## Elastic constant C12, elastic constant C11 and lattice parameter a for a set of crystals with the zinc-blende structure

Each row is one of 11 crystals with the zinc-blende structure. The columns give the elastic constant C12, elastic constant C11 and lattice parameter a. These were calculated in SIESTA with PBEsol+D3.

\begin{tabular}{lrrr}
\hline
crystal & C12 (GPa) & C11 (GPa) & a (Å) \\
\hline
InSb & 36.4 & 63.4 & 6.5104 \\
InAs & 47.9 & 80.0 & 6.0761 \\
GaAs & 51.9 & 110.6 & 5.6695 \\
CdO & 107.7 & 120.8 & 5.0631 \\
AlP & 67.5 & 127.4 & 5.4702 \\
GaP & 59.2 & 128.7 & 5.4467 \\
ZnS & 83.5 & 131.4 & 5.3496 \\
ZnO & 128.8 & 136.7 & 4.5400 \\
MgO & 109.2 & 138.2 & 4.5906 \\
GaN & 140.6 & 259.5 & 4.4979 \\
BP & 77.1 & 333.7 & 4.5382 \\
\hline
\end{tabular}

Crystals with a larger lattice parameter a mostly have a lower elastic constant C11. The tendency does not hold for GaP and CdO. The lattice parameter a of GaP is larger (5.4467 Å, against 5.0631 Å for CdO). Its elastic constant C11 is higher (128.7 GPa, against 120.8 GPa). The lattice parameter a of MgO is 4.5906 Å, that of BP is 4.5382 Å. These are almost equal. The elastic constant C11, however, is 138.2 GPa for MgO and 333.7 GPa for BP.